Listed below are the volume per atom and density of 8 crystals of space group P-6m2. All values were obtained from PBE calculations in the unnamed plane-wave code.

| crystal | volume per atom (Å³) | density (g/cm³) |
|---|---|---|
| Rb3Ag | 70.31 | 2.15 |
| YZr2O2 | 31.14 | 3.23 |
| Sc3B2Br3 | 21.16 | 3.89 |
| BeSe2 | 20.67 | 4.47 |
| Zr5F | 20.55 | 6.40 |
| LiRuSe2 | 18.83 | 5.86 |
| Zn2Ga2O3 | 14.53 | 5.20 |
| NiCu3 | 11.63 | 8.90 |

Among the listed crystals, the density is highest for NiCu3 (8.90 g/cm³) and lowest for Rb3Ag (2.15 g/cm³). A larger volume per atom is mostly accompanied by a lower density in this table.

Zr5F and Zn2Ga2O3 do not follow this trend. Zr5F has the larger volume per atom (20.55 Å³ against 14.53 Å³), but its density is higher (6.40 g/cm³ against 5.20 g/cm³). Although the volume per atom of Zr5F exceeds that of Zn2Ga2O3, its density is higher. This follows from the heavier atoms of Zr5F, with a mean atomic mass of 79 u against 45 u.